Poisson's ratio, lattice parameter a and elastic constant C12 for a set of crystals of space group P3m1 that contain selenium

Listed here are 16 crystals of space group P3m1 that contain selenium together with their Poisson's ratio, lattice parameter a and elastic constant C12, each obtained from a SevenNet-l3i5 calculation in SevenNet.

| crystal | Poisson's ratio | a (Å) | C12 (GPa) |
|---|---|---|---|
| LiBSe2 | 0.377 | 3.55 | 49.84 |
| MgCd5Se3S3 | 0.357 | 4.27 | 41.08 |
| Zn2CdHg3Se6 | 0.359 | 4.30 | 38.08 |
| ZnHgSe2 | 0.349 | 4.24 | 38.20 |
| Mn2Cd2Te3Se | 0.400 | 4.16 | 40.67 |
| MgHg2SeS2 | 0.353 | 4.24 | 36.32 |
| MgCd2Hg3Se6 | 0.359 | 4.40 | 35.01 |
| Zn4TeSe3 | 0.340 | 4.14 | 42.86 |
| Zn2TeSe | 0.323 | 4.22 | 41.24 |
| Zn4TeSeS2 | 0.352 | 4.03 | 45.96 |
| GaIn2Te2Se | 0.309 | 4.29 | 30.45 |
| Mg4Hg2TeSe5 | 0.344 | 4.38 | 34.64 |
| Cd4Te2SeS | 0.355 | 4.49 | 33.02 |
| MgZnCdSe3 | 0.340 | 4.23 | 34.66 |
| Cd4TeSeS2 | 0.365 | 4.36 | 38.22 |
| Cd4Hg2TeSe5 | 0.367 | 4.45 | 36.34 |

Among these crystals, Cd4Te2SeS has the largest lattice parameter a, at 4.49 Å, and LiBSe2 the smallest, at 3.55 Å. The lattice parameter a and the elastic constant C12 tend to move in opposite directions: a larger lattice parameter a usually comes with a lower elastic constant C12. Not every pair follows the pattern. For Cd4TeSeS2 and MgZnCdSe3, the lattice parameters a are 4.36 Å and 4.23 Å, so Cd4TeSeS2 has the larger lattice parameter a, yet the elastic constants C12 are 38.22 GPa and 34.66 GPa, and the elastic constant C12 of Cd4TeSeS2 is the higher one. Among the 8 crystals that contain cadmium, the lattice parameter a averages 4.33 Å, while the others average 4.14 Å. Although their lattice parameters a are close (4.27 Å for MgCd5Se3S3, 4.29 Å for GaIn2Te2Se), the elastic constants C12 of MgCd5Se3S3 and GaIn2Te2Se differ clearly: 41.08 GPa against 30.45 GPa.